### Mean nearest-neighbour distance and density of crystals of space group R32 that contain oxygen, calculated values

Using PET-MAD-S 1.6 in UPET, we calculated the mean nearest-neighbour distance and density of 16 crystals of space group R32 that contain oxygen, which the table below summarizes. The column of mean atomic mass is determined by the formula, not by the calculations.

| crystal | mean atomic mass (u) | mean nearest-neighbour distance (Å) | density (g/cm³) |
|---|---|---|---|
| SiO2 | 20.0 | 1.61 | 2.083 |
| KBe2BO3F2 | 17.1 | 1.59 | 2.420 |
| Na2NbNO6 | 24.9 | 1.67 | 2.915 |
| RbBe2BO3F2 | 22.3 | 1.60 | 2.955 |
| Na2TaNO6 | 33.7 | 1.67 | 3.922 |
| Al3GaO6 | 24.7 | 1.87 | 4.654 |
| Be2TlBO3F2 | 35.5 | 1.60 | 4.733 |
| YScAl2O6 | 28.4 | 1.93 | 4.811 |
| NaLiMo2O6 | 31.8 | 1.99 | 4.886 |
| SrSc2SnO6 | 39.2 | 2.03 | 5.044 |
| SrZrAl2O6 | 32.9 | 1.96 | 5.341 |
| LaSc2SbO6 | 44.7 | 2.13 | 5.677 |
| LaYAl2O6 | 37.8 | 1.99 | 5.963 |
| AlInO3 | 38.0 | 1.97 | 5.986 |
| LuYAl2O6 | 41.4 | 1.95 | 6.882 |
| GaInO3 | 46.5 | 2.03 | 6.929 |

The mean nearest-neighbour distance mostly increases together with the density. LuYAl2O6 departs from this trend. Its density is higher than that of SrSc2SnO6 (6.882 g/cm³ against 5.044 g/cm³), yet its mean nearest-neighbour distance is smaller (1.95 Å against 2.03 Å). Be2TlBO3F2 and Na2NbNO6 likewise do not follow the tendency. The density is higher for Be2TlBO3F2 (4.733 g/cm³) than for Na2NbNO6 (2.915 g/cm³), whereas the mean nearest-neighbour distance is smaller for Be2TlBO3F2 (1.60 Å) than for Na2NbNO6 (1.67 Å). Although their density is almost equal, at 4.733 g/cm³ for Be2TlBO3F2 and 4.811 g/cm³ for YScAl2O6, the two differ clearly in mean nearest-neighbour distance: 1.60 Å against 1.93 Å. The largest mean nearest-neighbour distance in the set belongs to LaSc2SbO6, at 2.13 Å, while KBe2BO3F2 has the smallest mean nearest-neighbour distance, at 1.59 Å.